## Density and volume per atom of crystals that contain vanadium

For 10 crystals that contain vanadium, the density and volume per atom given below were calculated with PBE, using VASP.

| crystal | structure | density (g/cm³) | volume per atom (Å³) |
|---|---|---|---|
| NbV2MoS8 | Pmmm | 4.06 | 18.645 |
| HfVO4 | Pmc2_1 | 4.50 | 18.029 |
| Ta2V3Mo3 | Pmm2 | 10.72 | 15.537 |
| Li3VTe4O12 | P1 | 4.48 | 14.354 |
| V3As | Pm-3n | 7.14 | 13.250 |
| Sr2VPtO6 | P4/mmm | 6.89 | 12.459 |
| Ta5VC2N4 | Cm | 12.46 | 11.504 |
| Ta5VC6 | P-3m1 | 13.06 | 10.889 |
| Ta4VC5 | I4/mmm | 12.74 | 10.880 |
| Ta3VCr2C6 | P3 | 9.86 | 10.800 |

The table shows a tendency for the density and the volume per atom to vary in opposite directions. Contrary to this tendency, the volume per atom of Ta2V3Mo3 (15.537 Å³) is larger than that of Sr2VPtO6 (12.459 Å³), even though the density of Ta2V3Mo3 (10.72 g/cm³) is higher than that of Sr2VPtO6 (6.89 g/cm³). Sr2VPtO6 has the smaller volume per atom, yet Ta2V3Mo3 is denser. The reason is the heavier average atom of Ta2V3Mo3, 100.32 u as against 51.73 u. For the 4 crystals that contain carbon, the volume per atom averages 11.018 Å³. The remaining crystals average 15.379 Å³. Volumes calculated with PBE tend to exceed measured values by a small amount, so the resulting densities are somewhat low.